**Maximum atomic spin moments for crystals that contain hydrogen**

This table holds calculated maximum atomic spin moments for 7 crystals that contain hydrogen. The method was PBEsol, and the program was CP2K. Mean atomic mass comes from the formula, not from the calculations.

| crystal | structure | max. spin moment of an atom (μB) | mean atomic mass (u) |
|---|---|---|---|
| KCrH3 | cubic perovskite | 4.1 | 19 |
| Cr2HF | P-4m2 | 2.9 | 31 |
| Ti4HF7 | P-43m | 2.1 | 27 |
| MnInH3 | R3m | 1.5 | 35 |
| Cs2TiInH6 | Fm-3m | 1.1 | 43 |
| TiCuPbH6 | F-43m | 0.7 | 36 |
| Ti4H7F | P-43m | 0.4 | 18 |

Of all entries, KCrH3 shows the largest maximum atomic spin moment, 4.1 μB. At the other end is Ti4H7F, with 0.4 μB. No clear trend links the maximum atomic spin moment to the mean atomic mass here. Mean maximum atomic spin moment: 1.1 μB for the 4 crystals that contain titanium, 2.8 μB for the others.